Crystals that contain tungsten: minimum optical phonon frequency and formation energy

This table covers 9 crystals that contain tungsten. For each of them it gives the minimum optical phonon frequency and formation energy. The values come from WC calculations run in SIESTA.

\begin{tabular}{lrrr}
\hline
crystal & structure & min. optical phonon at Γ (cm⁻¹) & formation energy (eV/atom) \\
\hline
HfWO5 & Pmma & -160.21 & -2.83 \\
WO3 & P4/nmm & -151.68 & -2.23 \\
WO3 & P6/mmm & -253.53 & -2.22 \\
WO3 & ReO3 type & -244.59 & -2.19 \\
WSnO5 & Pm & -93.34 & -1.88 \\
NbWSi & P-62m & 115.09 & -0.47 \\
ZrWTe8 & P422 & 56.22 & -0.25 \\
NiW & P4/mmm & 163.77 & 0.06 \\
W2MoSe9 & Cmmm & -97.21 & 0.21 \\
\hline
\end{tabular}

Where the minimum optical phonon frequency is higher, the formation energy is mostly higher too. NbWSi and W2MoSe9 go against this tendency. NbWSi has the higher minimum optical phonon frequency, 115.09 cm⁻¹ against -97.21 cm⁻¹. Yet its formation energy is lower, -0.47 eV/atom against 0.21 eV/atom. A further exception involves HfWO5 and WO3 (P6/mmm). The minimum optical phonon frequency is -160.21 cm⁻¹ for HfWO5 and -253.53 cm⁻¹ for WO3 (P6/mmm). So HfWO5 has the higher minimum optical phonon frequency. Its formation energy of -2.83 eV/atom is nevertheless lower than the -2.22 eV/atom of WO3 (P6/mmm). The mean minimum optical phonon frequency is -180.67 cm⁻¹ for the 5 crystals that contain oxygen. For the rest it is 59.47 cm⁻¹. The phonon table lists imaginary frequencies as negative numbers. Each such entry shows that the structure is not stable in this form.